For 8 crystals that contain cadmium, the band gaps were calculated with PBEsol+D3. The calculations were performed with GPAW, and the results are collected in the table. The crystal structures were relaxed beforehand with PBEsol. Mean atomic masses were obtained from the chemical formulas rather than from the calculations.

```
crystal              band gap (eV)  mean atomic mass (u)
MgCdSe2 (P3m1)                 1.2                    74
MgCd2Te3 (P3m1)                1.0                   105
Mg4ZnCdAs4 (Pm)                0.5                    57
Zn2CdHgSe4 (Pm)                0.2                    95
Li3Cd (Fm-3m)                  0.0                    33
Ga3Cd5 (Pmmm)                  0.0                    96
CdHg3Te3Se (P4/mmm)            0.0                   147
Cd2C (antifluorite)            0.0                    79
```

The 3 crystals that contain magnesium have a mean band gap of 0.9 eV, whereas the mean for the remaining crystals is 0.0 eV. When the crystals are compared by band gap, no consistent trend in the mean atomic mass is observed.